Calculated Debye temperature and minimum direct gap of crystals of four elements

For 9 crystals of four elements, the Debye temperature and minimum direct gap below were computed with PBE using VASP 6.6.1. Not all of these crystals need be makeable: such calculations do not show this, and some exist only on paper.

| crystal | elastic Debye temperature (K) | minimum direct gap (eV) |
|---|---|---|
| Rb2TaNbO6 (Fm-3m) | 587.9 | 1.7 |
| MgZnGa4O8 (F-43m) | 562.3 | 2.8 |
| LaNbSi2O8 (I-4m2) | 524.6 | 2.4 |
| Al2Ga3InP6 (Pm) | 422.2 | 1.5 |
| Al4SbAsP2 (Amm2) | 402.8 | 0.6 |
| K2NaAlAs2 (Ibam) | 248.1 | 1.2 |
| Cs2LaAgCl6 (Fm-3m) | 136.1 | 3.6 |
| CsKSnCl6 (F-43m) | 124.5 | 2.5 |
| CsPbI2Cl (Pmmm) | 89.4 | 2.4 |

The largest minimum direct gap belongs to Cs2LaAgCl6 (3.6 eV), the smallest to Al4SbAsP2 (0.6 eV). Here minimum direct gap and Debye temperature vary without a clear connection. Mean minimum direct gap: 1.1 eV for the 3 crystals that contain aluminium, 2.6 eV for the rest.